This table holds the calculated net spin moment per atom and volume per atom of 10 crystals that contain platinum. The calculations were done in VASP at the PBEsol level. The mean atomic mass in the table is not a calculated result. It follows directly from the formula.

| crystal | mean atomic mass (u) | net moment per atom (μB) | volume per atom (Å³) |
|---|---|---|---|
| CePtBi (half-Heusler) | 181 | 0.3 | 25.78 |
| CoPt3 (Cu3Au type) | 161 | 0.7 | 14.03 |
| FeCoPt6 (I4/mmm) | 161 | 0.0 | 14.17 |
| CrFePt2 (P4/mmm) | 125 | 0.0 | 13.46 |
| MnAlPt2 (Heusler) | 118 | 1.0 | 14.33 |
| Co2Ni2PdPt3 (P4mm) | 116 | 0.8 | 12.82 |
| CoNi9Pt2 (P4/mmm) | 81 | 0.7 | 11.25 |
| Fe4Ni2PdPt (P4/mmm) | 80 | 1.6 | 12.08 |
| Fe2Ni9Pt (Cmmm) | 70 | 0.9 | 10.98 |
| Fe3Co4Ni4Pt (Pmm2) | 69 | 1.4 | 11.01 |

Splitting the table helps here: the 5 crystals that contain nickel have an average net spin moment per atom of 1.1 μB, the other crystals one of 0.4 μB. Crystals with a larger net spin moment per atom mostly have a lower mean atomic mass. An exception: MnAlPt2 has a net spin moment per atom of 1.0 μB and CoNi9Pt2 one of 0.7 μB, so the net spin moment per atom of MnAlPt2 is larger. Even so, the mean atomic mass of MnAlPt2 (118 u) is higher than that of CoNi9Pt2 (81 u).